Using CP2K 2026.2 with PBE, we computed the net spin moment per atom and density of states near the Fermi level of 7 crystals that contain nitrogen, and the table reports the results. Relaxation of the crystal structures had been carried out earlier, with LDA. The mean atomic mass in the table is not a result of the calculations but follows directly from the formula.

```
crystal     structure  net moment per atom (μB)  DOS within 0.2 eV of the Fermi level (states/eV per atom)  mean atomic mass (u)
RbInCuN2        P-4m2                     0.199                                                      0.164                  58.4
Mn6ZnAuN2      P4/mmm                     1.080                                                      0.709                  62.0
MnMoN2       P6_3/mmc                     0.581                                                      0.398                  44.7
TaNbCr2CN3       P4mm                     0.573                                                      0.400                  54.0
Mn6GaAgN2       Fm-3m                     0.812                                                      0.759                  53.5
ZrCr4N5        I4/mmm                     1.049                                                      0.662                  36.9
NaMn6ZnN2      P4/mmm                     1.052                                                      0.750                  44.6
```

In general, the net spin moment per atom is larger where the density of states near the Fermi level is higher, with some exceptions. An example that departs from the trend is Mn6GaAgN2. Its density of states near the Fermi level of 0.759 states/eV per atom lies above the 0.709 states/eV per atom of Mn6ZnAuN2, yet its net spin moment per atom is smaller: 0.812 μB against 1.080 μB. The largest net spin moment per atom in the table belongs to Mn6ZnAuN2 (1.080 μB), and the smallest to RbInCuN2 (0.199 μB).